Table: band gap, density and volume per atom of crystals that contain lanthanum

Using Quantum ESPRESSO at the PBEsol level, we calculated the band gap, density and volume per atom of 10 crystals that contain lanthanum. The values are listed below.

\begin{tabular}{lrrrr}
\hline
crystal & structure & band gap (eV) & density (g/cm³) & volume per atom (Å³) \\
\hline
LaMnO3 & Pnma & 0.0 & 6.9 & 11.70 \\
LaAu & CsCl type & 0.0 & 10.9 & 25.64 \\
LaCoO3 & cubic perovskite & 0.0 & 7.5 & 10.83 \\
LaYSc2O6 & Fm-3m & 2.5 & 5.4 & 12.76 \\
Li2LaAlO4 & C2/m & 2.7 & 4.0 & 12.64 \\
LaAlO3 & C2/m & 3.0 & 5.0 & 14.10 \\
LaYAl2Se6 & R32 & 0.7 & 5.5 & 22.78 \\
LaNi2Pd3 & Cmmm & 0.0 & 9.8 & 16.34 \\
LaCoAsO & P4/nmm & 0.0 & 7.2 & 16.66 \\
LaY2AlO6 & R3 & 4.3 & 5.8 & 12.62 \\
\hline
\end{tabular}

The mean band gap is 2.7 eV among the 4 crystals that contain aluminium and 0.4 eV among the remainder. There is a general tendency for the density to fall as the band gap rises: a larger band gap mostly goes with a lower density. LaY2AlO6 and LaYSc2O6 go against this tendency. The band gap is larger for LaY2AlO6 (4.3 eV) than for LaYSc2O6 (2.5 eV), whereas the density of LaY2AlO6, 5.8 g/cm³, is higher than that of LaYSc2O6, 5.4 g/cm³.

Bear in mind that PBEsol tends to give band gaps below the measured values.